### Computed maximum zone-centre phonon frequency without LO shift and minimum direct gap of crystals that contain sulfur

In the following table you will find 13 crystals that contain sulfur together with their maximum zone-centre phonon frequency without LO shift and minimum direct gap. All of these numbers were calculated with r2SCAN+rVV10 in VASP.

| crystal | max. phonon at Γ, no LO shift (cm⁻¹) | minimum direct gap (eV) |
|---|---|---|
| CS2 (rutile) | 1535.0 | 3.11 |
| Al4Se3S (P3m1) | 474.4 | 2.75 |
| HgGeS (P3m1) | 379.0 | 1.55 |
| B2S3 (R-3c) | 874.7 | 1.53 |
| GaInS2 (P6_3mc) | 330.9 | 1.47 |
| ZrHf2Se5S (P3m1) | 303.5 | 1.41 |
| MoSnS4 (P-6m2) | 432.8 | 1.22 |
| Sn2SeS (Pmn2_1) | 263.3 | 1.19 |
| HfSnS4 (P2/m) | 335.7 | 1.13 |
| PbS (P4/nmm) | 173.7 | 1.11 |
| MgCdHgS3 (P3m1) | 358.6 | 1.10 |
| InSbTe2S (R3m) | 204.2 | 0.57 |
| BiAsTe2S (R3m) | 215.2 | 0.46 |

The largest minimum direct gap in the table belongs to CS2, at 3.11 eV, and the smallest to BiAsTe2S, at 0.46 eV. A higher maximum zone-centre phonon frequency without LO shift usually goes with a larger minimum direct gap here. MgCdHgS3 and ZrHf2Se5S go against this: with 358.6 cm⁻¹ against 303.5 cm⁻¹, MgCdHgS3 has the higher maximum zone-centre phonon frequency without LO shift, while its minimum direct gap (1.10 eV) is smaller than that of ZrHf2Se5S (1.41 eV). A further exception is MoSnS4. Its maximum zone-centre phonon frequency without LO shift is higher than that of GaInS2 (432.8 cm⁻¹ against 330.9 cm⁻¹), yet its minimum direct gap is smaller (1.22 eV against 1.47 eV).